# Calculated defect formation energy and maximum shift of a host atom of point defects in crystals that contain phosphorus

For 7 point defects in crystals that contain phosphorus, the defect formation energy and maximum shift of a host atom were obtained from PBEsol calculations in GPAW and are collected in the following table.

\begin{tabular}{lrrrr}
\hline
crystal & crystal structure & defect & defect formation energy (eV) & max. shift of a host atom (Å) \\
\hline
AlInAsP & P3m1 & P vacancy, cell of 35 atoms & 3.147 & 1.044 \\
Al2In2As3P & R3m & P-on-Al antisite (next to 1 As and 3 P), cell of 32 atoms & 2.401 & 0.174 \\
SrZn2P2 & P-3m1 & Zn interstitial, cell of 31 atoms & 2.060 & 0.133 \\
B6P & R-3m & B-on-P antisite, cell of 28 atoms & 4.497 & 0.149 \\
MgCuP & Pnma & Cu-on-P antisite, cell of 24 atoms & 1.881 & 0.163 \\
B3SbAsP & P3m1 & H interstitial, cell of 25 atoms & 1.851 & 0.343 \\
B2PN & R3m & B interstitial, cell of 29 atoms & 1.907 & 0.732 \\
\hline
\end{tabular}

No consistent trend linking the defect formation energy to the maximum shift of a host atom can be identified from the values listed. All defects are neutral, and their energies refer to atoms exchanged with the pure elements.